On the mean nearest-neighbour distance and surface energy of films that contain copper

In this table you will find 14 films that contain copper. I computed their mean nearest-neighbour distance and surface energy with PET-OMAD-S, running UPET.

| crystal | crystal structure | film | mean nearest-neighbour distance (Å) | surface energy (J/m²) |
|---|---|---|---|---|
| CuO(101) | P4_2/mmc | 5.1 Å | 1.829 | 0.589 |
| LiCuBrCl(11-20) | P3m1 | 3.9 Å | 2.268 | 0.125 |
| Cu2AsBr(11-20) | P3m1 | 3.5 Å | 2.284 | 0.292 |
| GaCuSeS(11-20) | P3m1 | 5.9 Å | 2.285 | 0.246 |
| LiCuBr2(100) | Pmn2_1 | 4.0 Å | 2.368 | 0.134 |
| InCuTeS(11-20) | R3m | 4.2 Å | 2.374 | 0.255 |
| Cu2Ag(11-20) | P-3m1 | 6.7 Å | 2.479 | 1.458 |
| CuRu3(11-20) | P-6m2 | 5.4 Å | 2.493 | 3.108 |
| Al4CuRh(100) | I422 | 12.0 Å | 2.496 | 1.675 |
| BaCuSbF(100) | P4/nmm | 4.5 Å | 2.527 | 0.413 |
| Cu2AgSn(100) | Pmn2_1 | 4.4 Å | 2.597 | 0.887 |
| Cu2AuSn(100) | Ama2 | 6.5 Å | 2.605 | 0.971 |
| Ti2AlCu(110) | Pmmm | 9.3 Å | 2.630 | 1.792 |
| TaCu(10-10) | R-3m | 5.7 Å | 2.632 | 2.024 |

- I find the largest mean nearest-neighbour distance for TaCu(10-10), at 2.632 Å, and the smallest for CuO(101), at 1.829 Å.
- If I compare two crystals from the table, the one with the larger mean nearest-neighbour distance more often than not has the higher surface energy.
- Not every pair fits. For LiCuBr2(100) and CuO(101) the mean nearest-neighbour distance is 2.368 Å and 1.829 Å, the surface energy 0.134 J/m² and 0.589 J/m², so LiCuBr2(100) has the lower surface energy in spite of its larger mean nearest-neighbour distance.
- Cu2Ag(11-20) and CuRu3(11-20) have nearly the same mean nearest-neighbour distance (2.479 Å and 2.493 Å), but their surface energy differs clearly: 1.458 J/m² against 3.108 J/m².